# Formation energy and mean nearest-neighbour distance of crystals that contain thulium

The values of formation energy and mean nearest-neighbour distance in this table are calculated, not measured. They come from PET-OMat-S runs in UPET for 6 crystals that contain thulium.

| crystal | structure | formation energy (eV/atom) | mean nearest-neighbour distance (Å) |
|---|---|---|---|
| TmCd | CsCl type | −0.319 | 3.2032 |
| TmHg | CsCl type | −0.484 | 3.1815 |
| TmInAg2 | Heusler | −0.350 | 3.0032 |
| TmInCu2 | Heusler | −0.329 | 2.8422 |
| TmNiBi | half-Heusler | −0.641 | 2.7834 |
| TmNiSb | half-Heusler | −0.894 | 2.7236 |

- The formation energy and the mean nearest-neighbour distance tend to rise together. Some crystals do not follow this.
- TmInCu2 and TmHg do not fit the tendency. The formation energy is −0.329 eV/atom for TmInCu2 and −0.484 eV/atom for TmHg. The mean nearest-neighbour distance is 2.8422 Å for TmInCu2 and 3.1815 Å for TmHg, so the mean nearest-neighbour distance of TmInCu2 is smaller.
- Of all entries, TmCd shows the highest formation energy (−0.319 eV/atom). The lowest formation energy belongs to TmNiSb (−0.894 eV/atom).